### Calculated volume per atom and density for crystals that contain bismuth

The following table covers 13 crystals that contain bismuth and gives their volume per atom and density as calculated with PBEsol in GPAW. Unlike the other columns, the mean atomic mass follows from the formula rather than from the calculations.

| crystal | structure | mean atomic mass (u) | volume per atom (Å³) | density (g/cm³) |
|---|---|---|---|---|
| GaPt2Bi | Pmmn | 167.2 | 19.46 | 14.267 |
| Zn3Pt3Bi2 | Pmm2 | 149.9 | 18.09 | 13.759 |
| PtBi2 | P31m | 204.3 | 25.46 | 13.328 |
| RhBi2 | P2_1/c | 173.6 | 24.26 | 11.884 |
| AuBiO2 | P3m1 | 109.5 | 17.40 | 10.447 |
| SrAg4BiP | R3m | 108.4 | 21.44 | 8.399 |
| BaBiO3 | C2/m | 78.9 | 16.42 | 7.976 |
| AlBiO4 | P-42_1m | 50.0 | 11.43 | 7.265 |
| In3BiTe4Se2 | Imm2 | 122.2 | 28.35 | 7.157 |
| Y2BiAs | P4/mmm | 115.4 | 27.07 | 7.081 |
| Rb2BiAsO6 | Fm-3m | 55.1 | 13.46 | 6.797 |
| InTl2BiF6 | Fm-3m | 84.7 | 20.70 | 6.791 |
| LiIn2BiSe2 | I-4m2 | 100.6 | 29.38 | 5.684 |

Crystals with a higher mean atomic mass mostly have a higher density as well. LiIn2BiSe2 and AlBiO4 go the other way. LiIn2BiSe2 has the higher mean atomic mass, 100.6 u against 50.0 u, and still its density is lower, 5.684 g/cm³ against 7.265 g/cm³. The atoms of LiIn2BiSe2 are heavier than those of AlBiO4, yet LiIn2BiSe2 has the lower density. Its volume per atom of 29.38 Å³ against 11.43 Å³ for AlBiO4 explains this, because density is mean atomic mass over volume per atom. Crystals that contain platinum, 3 in all, average 13.785 g/cm³ in density, against 7.948 g/cm³ for the remainder. At 14.267 g/cm³, the density of GaPt2Bi is the highest in the set. LiIn2BiSe2 has the lowest, 5.684 g/cm³.